The table below lists the band gap, volume per atom and effective electron mass of 7 crystals of space group Cmc2_1 that contain tellurium, calculated at the PBEsol level with VASP.

| crystal | band gap (eV) | volume per atom (Å³) | electron mass (mₑ) |
|---|---|---|---|
| Zn3TeS2 | 1.79 | 21.8 | 0.14 |
| Zn3Te2S | 1.49 | 24.7 | 0.11 |
| Mg3TeSe2 | 2.37 | 28.3 | 0.18 |
| Zn2CdTe3 | 1.03 | 29.9 | 0.08 |
| ZnCd2Te3 | 0.78 | 32.0 | 0.07 |
| Ba2InSbTe5 | 0.55 | 35.1 | 0.16 |
| Cs2Te3 | 0.51 | 42.6 | 0.57 |

A smaller volume per atom is mostly found in crystals whose band gap is larger. This trend does not hold for every pair, however. Of Mg3TeSe2 and Zn3TeS2, Mg3TeSe2 has the larger band gap (2.37 eV against 1.79 eV), yet its volume per atom (28.3 Å³) is larger than that of Zn3TeS2 (21.8 Å³). Of all entries, Mg3TeSe2 shows the largest band gap, 2.37 eV, and Cs2Te3 the smallest, 0.51 eV.

Calculations with PBEsol usually underestimate band gaps relative to measurement.